**Crystals of the CsCl type: volume per atom, density of states near the Fermi level and density**

The volume per atom, density of states near the Fermi level and density given here for 17 crystals of the CsCl type are computed values. They come from LAK calculations carried out with VASP 6.6.1. The mean atomic mass is given for reference. It is obtained from the formula, not from the calculations.

| crystal | mean atomic mass (u) | volume per atom (Å³) | DOS within 0.2 eV of the Fermi level (states/eV per atom) | density (g/cm³) |
|---|---|---|---|---|
| LuAu | 186.0 | 22.252 | 0.462 | 13.9 |
| HfRu | 139.8 | 17.407 | 0.147 | 13.3 |
| NiPt | 126.9 | 13.564 | 1.551 | 15.5 |
| CuW | 123.7 | 14.006 | 0.919 | 14.7 |
| InPd | 110.6 | 18.753 | 0.327 | 9.8 |
| NiSn | 88.7 | 16.681 | 0.528 | 8.8 |
| CsK | 86.0 | 93.714 | 0.900 | 1.5 |
| ZrCu | 77.4 | 18.200 | 1.554 | 7.1 |
| MgPd | 65.4 | 16.467 | 0.427 | 6.6 |
| AlRh | 64.9 | 13.586 | 0.240 | 7.9 |
| ZnCu | 64.5 | 13.246 | 0.243 | 8.1 |
| FeNi | 57.3 | 12.117 | 1.427 | 7.8 |
| TiNi | 53.3 | 13.910 | 1.252 | 6.4 |
| AlGa | 48.4 | 17.140 | 0.400 | 4.7 |
| AlCu | 45.3 | 13.296 | 0.311 | 5.7 |
| LiCu | 35.2 | 12.954 | 0.302 | 4.5 |
| CoB | 34.9 | 7.630 | 0.414 | 7.6 |

Of all crystals listed, CsK has the largest volume per atom (93.714 Å³). CoB has the smallest volume per atom (7.630 Å³). The mean atomic mass generally increases with the volume per atom. This holds for most, though not necessarily all, of the crystals.

AlGa and NiPt run against this trend. AlGa has the larger volume per atom (17.140 Å³ against 13.564 Å³). Yet its mean atomic mass is lower, at 48.4 u against 126.9 u. The tendency also fails for CsK compared with HfRu. The volume per atom is 93.714 Å³ for CsK and 17.407 Å³ for HfRu, so CsK has the larger volume per atom. The mean atomic mass is 86.0 u for CsK and 139.8 u for HfRu, so that of CsK is lower. In volume per atom, NiPt and AlRh are almost the same, with 13.564 Å³ and 13.586 Å³. In mean atomic mass, they differ markedly, with 126.9 u and 64.9 u.